# Crystals that contain tin: density and mean nearest-neighbour distance

The values in the following table are density and mean nearest-neighbour distance for 11 crystals that contain tin, all computed with PBE in CP2K. The densities are likely slightly too low, since PBE usually gives volumes slightly larger than measured.

| crystal | density (g/cm³) | mean nearest-neighbour distance (Å) |
|---|---|---|
| SnSiO4 (P2) | 3.8 | 1.7277 |
| SnCN2 (R-3m) | 3.9 | 1.5859 |
| Si5Sn2Pb (Cmm2) | 4.6 | 2.5096 |
| Ti2SnPbS6 (P4/mmm) | 4.7 | 2.5817 |
| SiGeSn2 (Pmm2) | 4.8 | 2.5988 |
| SiGe7Sn2 (Imm2) | 4.9 | 2.5251 |
| Ge3SnTe4 (Cmmm) | 6.1 | 3.0304 |
| PbSnS2 (Cm) | 6.2 | 2.9093 |
| SnC (wurtzite) | 6.5 | 2.2132 |
| SnPbBi2 (P3m1) | 7.8 | 3.1483 |
| Pd2SnBi (P-6m2) | 10.0 | 2.8282 |

SnPbBi2 has the largest mean nearest-neighbour distance here, at 3.1483 Å, and SnCN2 the smallest, at 1.5859 Å. In most pairs of crystals, the one with the larger mean nearest-neighbour distance also has the higher density. SiGeSn2 and SnC go against this tendency. SiGeSn2 has the larger mean nearest-neighbour distance (2.5988 Å against 2.2132 Å), yet its density is lower (4.8 g/cm³ against 6.5 g/cm³).